## Computed values of band gaps for crystals that contain arsenic

The table lists the band gaps of 9 crystals that contain arsenic, as calculated with HSE06@PBE in GPAW. The geometries used here come from a relaxation carried out beforehand with PBE. The mean atomic mass is given by the formula of each crystal and does not come from the calculations.

```
crystal                band gap (eV)  mean atomic mass (u)
Sr3CaLiGaAs4 (Cm)               0.68                  67.9
AlGa3As2P2 (Fmm2)               1.88                  56.0
Ga2AsP (P-4m2)                  1.59                  61.3
Al3Ga3As4P2 (P-4m2)             1.87                  54.3
CaAs2O6 (P-31m)                 5.03                  31.8
NaBeAs (half-Heusler)           2.29                  35.6
Ga4SbAs4P (Cm)                  0.61                  73.1
Cd2As3I (C2/c)                  1.23                  96.1
Ca8SbAsP2I4 (P-1)               2.06                  67.9
```

The band gap ranges from 0.61 eV for Ga4SbAs4P to 5.03 eV for CaAs2O6. The table shows a tendency for the mean atomic mass to be lower in crystals whose band gap is larger. One exception concerns Ca8SbAsP2I4 and Al3Ga3As4P2. The band gap is larger for Ca8SbAsP2I4 (2.06 eV) than for Al3Ga3As4P2 (1.87 eV), while the mean atomic mass of Ca8SbAsP2I4, at 67.9 u, is higher than that of Al3Ga3As4P2, at 54.3 u. The mean band gap is 1.33 eV for the 5 crystals that contain gallium and 2.65 eV for the others.